# Band gaps in crystals of space group P6_3/mmc

Calculations with MS2 in GPAW 26.7.0 provide the band gaps of the 9 crystals of space group P6_3/mmc compiled below. The calculations used structures previously relaxed with r2SCAN. The mean atomic mass is not a result of the calculations but follows directly from the chemical formula.

| crystal | band gap (eV) | mean atomic mass (u) |
|---|---|---|
| K3Bi | 0.3 | 81.57 |
| Cu3Sn | 0.0 | 77.34 |
| K3P | 0.5 | 37.07 |
| SnTe | 0.4 | 123.16 |
| K3Sb | 0.8 | 59.76 |
| InNi2 | 0.0 | 77.40 |
| LuOs2 | 0.0 | 185.14 |
| Na3Sb | 0.9 | 47.68 |
| Ir2Si | 0.0 | 137.51 |

The data show a tendency for the mean atomic mass to be lower in crystals whose band gap is larger. The tendency does not hold for SnTe relative to Cu3Sn: with 0.4 eV against 0.0 eV, SnTe has the larger band gap, but its mean atomic mass of 123.16 u is higher than that of Cu3Sn, 77.34 u. The 3 crystals that contain potassium have a mean band gap of 0.5 eV, the others one of 0.2 eV.